## Shear modulus and elastic constant C12 of crystals of three elements

What follows is a table of 16 crystals of three elements. The shear modulus and elastic constant C12 given for each were calculated in UPET with PET-OMat-S.

```
crystal	structure	shear modulus (GPa)	C12 (GPa)
Na4HgSb2	R-3m	7.78	8
FeNiSn2	P6/mmm	47.01	81
NiRhPb4	I422	20.99	54
LaPd3Pt2	P6/mmm	48.48	117
MgNi3O4	Pm-3n	34.17	70
GdMgFe4	F-43m	47.46	31
Tl2MoO6	P-31m	54.37	120
Fe2CoGe	F-43m	84.33	167
FeNiAs4	R-3m	33.30	99
TaFe6Si6	P6/mmm	89.02	169
NiPdGe4	R-3m	25.15	83
YPd4B	P6/mmm	51.52	105
Mg3HgS4	P3m1	18.31	45
AuSnBi	P3m1	7.28	33
Cd5Se4S	R3m	15.56	35
Y2CN	R-3m	73.63	94
```

On the whole, the shear modulus is higher where the elastic constant C12 is higher. This is a tendency, not a strict law. NiRhPb4 is an exception: its elastic constant C12 is higher than that of GdMgFe4 (54 GPa against 31 GPa), yet its shear modulus is lower, 20.99 GPa against 47.46 GPa. The comparison of LaPd3Pt2 with Y2CN likewise runs against the trend. The elastic constant C12 of LaPd3Pt2 is higher (117 GPa versus 94 GPa), but its shear modulus of 48.48 GPa is lower than the 73.63 GPa of Y2CN. The highest elastic constant C12 in the table belongs to TaFe6Si6 (169 GPa), the lowest to Na4HgSb2 (8 GPa).